### Crystals that contain scandium: minimum direct gap and volume per atom

The values below are calculated, not measured. They give the minimum direct gap and volume per atom of 6 crystals that contain scandium, from PBEsol runs in VASP 6.6.1. The calculations do not give the mean atomic mass. We obtain it from the formula.

```
crystal,structure,minimum direct gap (eV),volume per atom (Å³),mean atomic mass (u)
ScNO4,I-4,2.9,9.98,20.49
YSc3B4O12,R32,4.8,10.73,22.95
Sc2AlIn3N6,C2/m,2.1,11.45,45.45
Sc3GaCu4O8,P-3m1,1.4,12.21,36.67
LaYSc2O6,Fm-3m,2.5,12.82,41.37
NaScZr2O6,P4/mmm,2.0,13.18,34.64
```

Of all crystals here, YSc3B4O12 has the largest minimum direct gap. Its value is 4.8 eV. The smallest minimum direct gap belongs to Sc3GaCu4O8, with 1.4 eV. The minimum direct gap and the volume per atom tend to move in opposite ways. A larger minimum direct gap usually comes with a smaller volume per atom. Compare YSc3B4O12 and ScNO4: minimum direct gap 4.8 eV and 2.9 eV, volume per atom 10.73 Å³ and 9.98 Å³. Here the crystal with the larger minimum direct gap has the larger volume per atom, against the trend.